For 14 films with (110) faces, the density of states near the Fermi level, mean nearest-neighbour distance and work function were calculated with PBE using VASP 6.6.1. The results are tabulated below.

\begin{tabular}{lrrrrr}
\hline
crystal & crystal structure & film & DOS within 0.2 eV of the Fermi level (states/eV per atom) & mean nearest-neighbour distance (Å) & work function (eV) \\
\hline
YMg(110) & CsCl type & 10.8 Å & 1.34 & 3.2479 & 3.564 \\
AlFe(110) & CsCl type & 6.1 Å & 1.26 & 2.4796 & 4.711 \\
Co3NiB2(110) & Fmm2 & 3.6 Å & 1.15 & 1.9572 & 4.552 \\
TiAl(110) & P4/mmm & 8.0 Å & 1.11 & 2.7806 & 4.044 \\
FeRh(110) & CsCl type & 17.0 Å & 0.95 & 2.5782 & 4.760 \\
TaNbTc2(110) & Heusler & 9.0 Å & 0.82 & 2.6757 & 4.557 \\
TaNbW3(110) & I4mm & 9.1 Å & 0.78 & 2.7114 & 4.650 \\
TiZnNiCu(110) & P4mm & 8.6 Å & 0.77 & 2.4799 & 4.212 \\
Fe3Co2Ni(110) & P4/mmm & 4.1 Å & 0.70 & 2.3699 & 4.727 \\
Al3NiCuIr(110) & P4mm & 6.3 Å & 0.55 & 2.5210 & 4.769 \\
CaMg3Cd2(110) & – & 8 Å, Ca at the surface & 0.50 & 2.9668 & 2.495 \\
CdTe(110) & rock salt & 6.4 Å & 0.42 & 3.0063 & 4.772 \\
AlCu(110) & P4/mmm & 8.2 Å & 0.38 & 2.5945 & 4.440 \\
ZrHfC2(110) & P4/mmm & 7.0 Å & 0.20 & 2.2812 & 3.833 \\
\hline
\end{tabular}

The largest mean nearest-neighbour distance in the table was found for YMg(110), at 3.2479 Å. The smallest mean nearest-neighbour distance was that of Co3NiB2(110), at 1.9572 Å. No clear relation between the work function and the mean nearest-neighbour distance was seen in this table.